Calculations with PBE+D3 in ABINIT 10.8.3 give the density and volume per atom shown here. The set holds 8 crystals of two elements. Unlike the other values, the mean atomic mass is not computed. It is read off the formula.

```
crystal            density (g/cm³)  volume per atom (Å³)  mean atomic mass (u)
CdSe (wurtzite)                5.6                  28.6                  95.7
PdTe2 (CdI2 type)              8.3                  24.2                 120.5
PdTe (NiAs type)               9.0                  21.6                 117.0
SnO (P4/nmm)                   6.2                  18.0                  67.4
AgAu (P4/mmm)                 14.8                  17.1                 152.4
TiAu (WC type)                12.4                  16.3                 122.4
NbRh (P4/mmm)                 10.6                  15.3                  97.9
TiB2 (P6/mmm)                  4.6                   8.4                  23.2
```

The largest volume per atom belongs to CdSe (28.6 Å³). The smallest volume per atom belongs to TiB2 (8.4 Å³). In this table, volume per atom and density show no clear relation. The density of a crystal follows from two numbers. One is the mean atomic mass in u. The other is the volume per atom in Å³. Their ratio, times 1.6605, is the density in g/cm³.